Computed minimum direct gaps of crystals that contain silicon

Here are 19 crystals that contain silicon with their minimum direct gaps, calculated with PBEsol using FLEUR MaX-R8.1. These calculations start from structures that had already been relaxed with PBE. The average atomic mass column needs no calculation beyond the formula itself.

| crystal | structure | minimum direct gap (eV) | mean atomic mass (u) |
|---|---|---|---|
| GeSiC2 | R3m | 2.6 | 31.18 |
| Hf3SiO8 | C2/m | 2.6 | 57.63 |
| TiSiO4 | Pnc2 | 2.6 | 23.32 |
| SiO2 | P4_2/mnm | 5.0 | 20.03 |
| ZrSiO4 | Cmmm | 1.3 | 30.55 |
| SnSiO4 | Cmmm | 1.7 | 35.13 |
| SiPbC2 | R3m | 0.7 | 64.83 |
| Si5Ge | Pmma | 0.6 | 35.51 |
| Si6GeSn | R3m | 0.2 | 44.98 |
| Mg2SiO4 | spinel | 4.7 | 20.10 |
| Si3Ge | P-4m2 | 0.6 | 39.22 |
| ZnSiO3 | R-3 | 3.7 | 28.29 |
| SiC | P3m1 | 2.8 | 20.05 |
| CrSi2 | P6_422 | 0.5 | 36.06 |
| SiSn3O8 | R-3 | 1.0 | 42.68 |
| Si5SnC6 | P3m1 | 2.4 | 27.60 |
| SnSiO4 | F-43m | 2.7 | 35.13 |
| SiC | R3m | 3.1 | 20.05 |
| TiSi3O8 | Immm | 1.7 | 21.68 |

SiO2 has the largest minimum direct gap in the table, at 5.0 eV, and Si6GeSn the smallest, at 0.2 eV. Crystals with a higher mean atomic mass mostly have a smaller minimum direct gap, though not in every case. Against this, SnSiO4 (F-43m) has a higher mean atomic mass than TiSi3O8 (35.13 u against 21.68 u), while its minimum direct gap is larger: 2.7 eV against 1.7 eV. Although SiO2 and SiC (P3m1) are nearly matched in mean atomic mass (20.03 u and 20.05 u), their minimum direct gap is quite different, 5.0 eV for SiO2 and 2.8 eV for SiC (P3m1). The 4 crystals that contain germanium have a mean minimum direct gap of 1.0 eV, and the others one of 2.4 eV.